We calculate the minimum direct gaps of 12 crystals that contain aluminium with PBE+rVV10L in VASP 6.6.1, and the following table reports the results. The crystal structures used here come from an earlier relaxation with PBEsol. The formula of each crystal fixes its mean atomic mass, so this column is not a computed result.

| crystal | structure | minimum direct gap (eV) | mean atomic mass (u) |
|---|---|---|---|
| Al3Si6N11 | P4bm | 1.23 | 20.2 |
| ScAlO3 | I4/mcm | 2.75 | 24.0 |
| AlBP2 | P-4m2 | 0.67 | 24.9 |
| YSc2AlN4 | Cm | 1.18 | 32.7 |
| Al2GaInS5O | P1 | 1.56 | 41.5 |
| InAlN2 | P3m1 | 0.94 | 42.5 |
| TaAlO4 | P2/c | 3.94 | 45.3 |
| TaAlO4 | Pc | 3.32 | 45.3 |
| TaAlO4 | Pnc2 | 3.91 | 45.3 |
| AlInP2 | F-43m | 1.23 | 50.9 |
| LaLu2AlO6 | I4/m | 2.32 | 61.2 |
| AlGa2As3 | Imm2 | 0.86 | 65.2 |

The data reveal no systematic link between the minimum direct gap and the mean atomic mass. Among these crystals, TaAlO4 (P2/c) has the largest minimum direct gap, 3.94 eV, and AlBP2 the smallest, 0.67 eV.